Bulk modulus and Debye temperature for crystals that contain zirconium

Listed: 10 crystals that contain zirconium, with their bulk modulus and Debye temperature from SevenNet-0 calculations in SevenNet.

```
crystal             bulk modulus (GPa)  elastic Debye temperature (K)
ZrSiGeSnO8 (Pm)                  212.0                            632
ZrGeO4 (Pmmm)                    191.7                            577
Zr2HfTi3N6 (P3m1)                267.8                            576
Ca6ZrO8 (Fm-3m)                   97.9                            558
Lu2Zr2O7 (Fd-3m)                 174.0                            473
ZrHfB2 (P4/mmm)                  157.4                            420
ZrNbSi4 (P2/c)                   138.0                            417
ZrNiRuSi2 (I-4m2)                171.3                            339
Sr2ZrPbO6 (P4mm)                 104.5                            325
Zr2Sn2Te3SeS4 (Cm)                24.3                            149
```

The bulk modulus is highest for Zr2HfTi3N6 (267.8 GPa) and lowest for Zr2Sn2Te3SeS4 (24.3 GPa). Crystals with a higher bulk modulus mostly have a higher Debye temperature as well. An exception: the bulk modulus of ZrNiRuSi2 is higher than that of Ca6ZrO8 (171.3 GPa against 97.9 GPa), but its Debye temperature is lower (339 K against 558 K).